**Calculated lattice parameter c and band gap of crystals of space group R3c**

For 7 crystals of space group R3c we collect here the lattice parameter c and band gap, obtained from calculations with LDA in Quantum ESPRESSO 7.5.

| crystal | c (Å) | band gap (eV) |
|---|---|---|
| AlInO3 | 13.193 | 2.628 |
| NaTaO3 | 13.496 | 2.856 |
| MgTiO3 | 13.542 | 3.457 |
| ScGaO3 | 13.577 | 4.167 |
| LiTaO3 | 13.663 | 3.780 |
| LiNbO3 | 13.693 | 3.475 |
| TiRuO3 | 15.105 | 0.271 |

In this table, the band gap and the lattice parameter c show no clear relation to each other. In this set, no crystal exceeds ScGaO3 in band gap (4.167 eV), and none falls below TiRuO3 (0.271 eV).